## Crystals of space group C222 that contain cadmium and their lattice parameter c and volume per atom

We look at the lattice parameter c and volume per atom of 8 crystals of space group C222 that contain cadmium. The numbers are calculated, not measured. The method is PBEsol, and the program is SIESTA. Mean atomic mass needs no calculation of the crystal. The formula fixes it.

```json
[
  {"crystal": "La2Mg5Cd3", "c (Å)": 6.287, "volume per atom (Å³)": 25.40, "mean atomic mass (u)": 73.66},
  {"crystal": "In8CdNi", "c (Å)": 6.455, "volume per atom (Å³)": 23.96, "mean atomic mass (u)": 108.97},
  {"crystal": "In8CdAu", "c (Å)": 6.375, "volume per atom (Å³)": 25.37, "mean atomic mass (u)": 122.79},
  {"crystal": "In8CdPd", "c (Å)": 6.494, "volume per atom (Å³)": 24.78, "mean atomic mass (u)": 113.74},
  {"crystal": "In8CdFe", "c (Å)": 6.696, "volume per atom (Å³)": 24.33, "mean atomic mass (u)": 108.68},
  {"crystal": "In8CdPt", "c (Å)": 6.473, "volume per atom (Å³)": 24.83, "mean atomic mass (u)": 122.60},
  {"crystal": "ZnCd3HgTe4Se", "c (Å)": 6.322, "volume per atom (Å³)": 31.32, "mean atomic mass (u)": 119.26},
  {"crystal": "La2Mg7Cd", "c (Å)": 6.278, "volume per atom (Å³)": 26.34, "mean atomic mass (u)": 56.04}
]
```

A larger lattice parameter c usually means a smaller volume per atom in this table. The link is a tendency, not an exact one. An exception appears with In8CdPd and In8CdNi. Of the two, In8CdPd has the larger lattice parameter c: 6.494 Å versus 6.455 Å. Its volume per atom, however, is larger: 24.78 Å³ versus 23.96 Å³. The lattice parameter c is largest for In8CdFe (6.696 Å). It is smallest for La2Mg7Cd (6.278 Å).